We calculate the density, mean nearest-neighbour distance and minimum direct gap of 14 crystals that contain caesium. We use PBE and run the calculations in VASP. The table below shows the results. The mean atomic mass is not a calculated result. It follows from the formula alone.

| crystal | structure | mean atomic mass (u) | density (g/cm³) | mean nearest-neighbour distance (Å) | minimum direct gap (eV) |
|---|---|---|---|---|---|
| CsTlIBr | P4/mmm | 136.02 | 4.536 | 3.581 | 2.836 |
| CsBa2AsBr2 | P-6m2 | 107.05 | 4.176 | 3.455 | 1.014 |
| Cs2TlBiI6 | Fm-3m | 144.06 | 4.501 | 3.407 | 1.404 |
| Cs2Te3 | Cmc2_1 | 129.72 | 4.545 | 3.251 | 0.666 |
| CsSnPbI5 | Fmmm | 136.66 | 5.095 | 3.225 | 1.773 |
| CsRbSnI6 | F-43m | 122.05 | 4.262 | 3.201 | 0.206 |
| CsPbBr3 | I4/mcm | 115.96 | 4.574 | 3.178 | 1.942 |
| Cs3KAg2As2 | Pm | 100.43 | 4.524 | 3.128 | 0.898 |
| CsKTeCl6 | F-43m | 56.92 | 2.847 | 2.830 | 2.853 |
| Cs2InAuCl6 | Pmn2_1 | 79.03 | 3.913 | 2.696 | 0.937 |
| Cs3TiF7 | P4/mbm | 52.69 | 4.045 | 2.330 | 3.064 |
| Cs3AlF6 | Fm-3m | 53.97 | 4.296 | 2.253 | 6.258 |
| Cs4PdPtF12 | R-3m | 58.95 | 4.483 | 2.252 | 1.649 |
| Cs2BiAsO4 | C2 | 76.71 | 5.148 | 2.223 | 2.361 |

As a rule, a larger mean nearest-neighbour distance comes with a higher mean atomic mass. The rule is a tendency, not a law. An exception is CsBa2AsBr2 against CsSnPbI5. Its mean nearest-neighbour distance is larger (3.455 Å against 3.225 Å), yet its mean atomic mass is lower (107.05 u against 136.66 u). At the top of the mean nearest-neighbour distance scale stands CsTlIBr, with 3.581 Å. At the bottom stands Cs2BiAsO4, with 2.223 Å.

We cannot tell from these calculations whether all the crystals can be made. Some of them are so far only on paper.